**Table of distance to the site's neighbours and change in volume per atom for point defects in crystals that contain gallium**

So far I have finished 11 point defects in crystals that contain gallium. The table shows their distance to the site's neighbours and change in volume per atom, all calculated with MACE-MPA-0+D3(BJ) in MACE 0.3.16.

```
crystal      crystal structure                                         defect  mean distance to neighbours (Å)  change in volume (%)
GaSe                     P-6m2                                         25% Ir                            2.520               -10.591
AlGaBiAs            I2_12_12_1  25% Si, +2% biaxial strain in the (001) plane                            2.574                -0.676
GaAs                  wurtzite                     Cu-doped, cell of 36 atoms                            2.353                -0.326
Ga2TeSe                     Cm                     Sb-doped, cell of 36 atoms                            2.645                -0.157
Ga3InP4                  P-43m                     Zn-doped, cell of 32 atoms                            2.380                -0.124
AlGa3O6                     R3                                       8.33% Ge                            1.945                 0.002
GaSb               zinc blende                                       12.5% Ta                            2.664                 0.022
AlGa7N8                     Cm                                        12.5% C                            1.962                 1.162
GaInCu2O4                P-3m1                                       6.25% Cl                            2.183                 1.984
Ga2In3As3P2                R3m                                       16.7% Te                            2.840                 2.440
ScAl2GaO6                P-3m1                                       16.7% Cl                            2.615                16.607
```

I see no clear relation between distance to the site's neighbours and change in volume per atom in this table. Although Sb-doped Ga2TeSe (2.645 Å) and ScAl2GaO6 with 16.7% Cl (2.615 Å) are nearly equal in distance to the site's neighbours, they differ clearly in change in volume per atom, with -0.157 % and 16.607 % respectively. The change in volume per atom ranges from -10.591 % for GaSe with 25% Ir to 16.607 % for ScAl2GaO6 with 16.7% Cl.